## Table of formation energy, mean nearest-neighbour distance and minimum direct gap for crystals that contain fluorine

Each row of the table is one of 12 crystals that contain fluorine. The columns give formation energy, mean nearest-neighbour distance and minimum direct gap, calculated with LDA and the program GPAW 26.7.0.

| crystal | structure | formation energy (eV/atom) | mean nearest-neighbour distance (Å) | minimum direct gap (eV) |
|---|---|---|---|---|
| SrZnAsF | P4/nmm | -2.0055 | 2.48 | 0.626 |
| CaLiF3 | cubic perovskite | -3.5999 | 1.97 | 6.650 |
| LuOF | R-3m | -4.1170 | 2.23 | 5.152 |
| CaClF | P4/nmm | -3.4716 | 2.49 | 5.335 |
| BaCdSbF | P4/nmm | -1.8975 | 2.75 | 0.159 |
| BaCuTeF | P4/nmm | -2.0162 | 2.61 | 0.772 |
| NaTlF4 | R-3m | -2.3558 | 2.20 | 3.249 |
| SrAgTeF | P4/nmm | -2.0410 | 2.64 | 1.329 |
| BaClF | P4/nmm | -3.5147 | 2.77 | 5.077 |
| SrClF | P4/nmm | -3.5344 | 2.63 | 5.553 |
| Li2ClF | P4/mmm | -2.3932 | 2.26 | 6.105 |
| MgZnF4 | Cmmm | -3.1332 | 1.96 | 4.914 |

A tendency appears when we sort by the minimum direct gap. As the minimum direct gap becomes larger, the formation energy mostly becomes lower. An exception to the trend: Li2ClF has a larger minimum direct gap than LuOF (6.105 eV against 5.152 eV), but a higher formation energy (-2.3932 eV/atom against -4.1170 eV/atom).